Gathered in the table are 13 films with (110) faces, together with their surface energy and work function as calculated with the unnamed plane-wave code using r2SCAN.

| crystal | crystal structure | film | surface energy (J/m²) | work function (eV) |
|---|---|---|---|---|
| VO2(110) | rutile | 9.6 Å | 0.6 | 5.73 |
| PdPt2(110) | I4/mmm | 9.8 Å | 1.9 | 5.47 |
| Mn2Al(110) | I4/mmm | 9.7 Å | 2.5 | 4.88 |
| V8Au(110) | I4/mmm | 18.8 Å | 3.2 | 4.66 |
| TaAlCu2(110) | P4/mmm | 6.1 Å | 2.0 | 4.43 |
| MgNbPt2(110) | P4/mmm | 10.1 Å | 2.1 | 4.42 |
| NbN(110) | zinc blende | 8.4 Å | 1.1 | 4.25 |
| Sc2CN(110) | P4/mmm | 11.5 Å | 1.4 | 4.22 |
| MoSiGe(110) | I4mm | 6.9 Å | 2.0 | 4.19 |
| Nb2Mo3(110) | C2/m | 12.7 Å | 3.1 | 3.99 |
| Sc6As2S(110) | C2/m | 14.1 Å | 1.5 | 3.42 |
| TiH2(110) | fluorite | 14.1 Å | 1.7 | 3.10 |
| Th(110) | fcc | 5.3 Å | 1.3 | 3.01 |

The highest surface energy in the set belongs to V8Au(110) (3.2 J/m²), and the lowest to VO2(110) (0.6 J/m²). The work functions do not follow the surface energies in any recognisable way across these crystals.